## Calculated volume per atom and density for crystals of the CsCl type

The volume per atom and density of 14 crystals of the CsCl type, calculated at the PET-MAD-S 1.6 level with UPET 0.3.1, are listed in the table. The mean atomic mass column is determined by the formula of each crystal, not by the calculations.

| crystal | volume per atom (Å³) | mean atomic mass (u) | density (g/cm³) |
|---|---|---|---|
| GaPt | 14.823 | 132.4 | 14.83 |
| InW | 17.967 | 149.3 | 13.80 |
| CuPt | 13.517 | 129.3 | 15.89 |
| KLi | 45.904 | 23.0 | 0.83 |
| VCr | 12.263 | 51.5 | 6.97 |
| InMo | 18.003 | 105.4 | 9.72 |
| WSi | 14.015 | 106.0 | 12.55 |
| GaPd | 14.467 | 88.1 | 10.11 |
| AuPt | 16.589 | 196.0 | 19.62 |
| AlCu | 12.937 | 45.3 | 5.81 |
| ZrCu | 17.244 | 77.4 | 7.45 |
| AgPt | 16.376 | 151.5 | 15.36 |
| LiZn | 14.304 | 36.2 | 4.20 |
| GeSe | 21.004 | 75.8 | 5.99 |

The volumes per atom range from 12.263 Å³ for VCr to 45.904 Å³ for KLi. The volumes per atom are not ordered in any evident manner by the densities. The mean atomic mass, in u, is divided by the volume per atom, in Å³, to give the density, which is converted to g/cm³ by multiplication by 1.6605. A steady rise in volume per atom is observed along the series CuPt 13.517 Å³, AgPt 16.376 Å³, AuPt 16.589 Å³, in which one element is exchanged for successively heavier members of the same group.